Crystals that contain arsenic: longitudinal speed of sound and density from calculation

The longitudinal speed of sound and density shown for these 8 crystals that contain arsenic are calculated values, obtained with PET-OMat-S in UPET 0.3.1.

```
crystal        structure  longitudinal speed of sound (km/s)  density (g/cm³)
In6SbAs5            P3m1                                3.81              5.3
In2BSbAs2           Imm2                                4.23              5.6
LiZnFe2As2          Pmma                                4.95              6.4
Al3GaIn4As4P4         P1                                5.01              4.3
GaAlAs2             P3m1                                5.17              4.3
VFeAs2             P-3m1                                5.30              7.1
HfNi4AsP            Cmmm                                5.35              9.7
MgVAsP             P-3m1                                5.61              4.4
```

No clear link between longitudinal speed of sound and density emerges from these rows. VFeAs2 and HfNi4AsP have nearly the same longitudinal speed of sound, 5.30 km/s and 5.35 km/s, yet their densities differ clearly: 7.1 g/cm³ against 9.7 g/cm³.